## Computed elastic constant C12, maximum zone-centre phonon frequency without LO shift and band gap for a set of crystals of four elements

The table below collects the calculated elastic constant C12, maximum zone-centre phonon frequency without LO shift and band gap of 10 crystals of four elements, obtained with r2SCAN+rVV10 in the unnamed code.

```
crystal,structure,C12 (GPa),"max. phonon at Γ, no LO shift (cm⁻¹)",band gap (eV)
ZnGe2SnO5,P3m1,126,620,0.00
Li2ZrWO6,P4/m,118,894,2.59
HfZnGe2O5,P3m1,116,603,0.29
Ba2TiPbO6,Fm-3m,94,746,2.05
Sr2HfPbO6,Fm-3m,84,830,3.34
Pb3BPO3,P6_3/mmc,67,1198,0.00
AlGaSbAs,R3m,39,328,0.79
Bi5AsTe3Se3,P3m1,24,186,0.00
In4TeSe2S,P3m1,24,254,0.72
PbAs2Te2Se2,R-3m,22,214,0.54
```

With 126 GPa, ZnGe2SnO5 has the highest elastic constant C12 in the table, and PbAs2Te2Se2 has the lowest, at 22 GPa. As a rule, the maximum zone-centre phonon frequency without LO shift tends to be higher where the elastic constant C12 is higher. An exception appears with ZnGe2SnO5 and Pb3BPO3. Although ZnGe2SnO5 has the higher elastic constant C12 (126 GPa against 67 GPa), its maximum zone-centre phonon frequency without LO shift of 620 cm⁻¹ is lower than the 1198 cm⁻¹ of Pb3BPO3. In the comparison of HfZnGe2O5 with Sr2HfPbO6, the tendency is also broken. Here HfZnGe2O5 shows the higher elastic constant C12, 116 GPa as opposed to 84 GPa, but a maximum zone-centre phonon frequency without LO shift of 603 cm⁻¹ that is lower than the 830 cm⁻¹ of Sr2HfPbO6. Splitting the table, the 6 crystals that contain oxygen average 101 GPa in elastic constant C12, and the rest 27 GPa.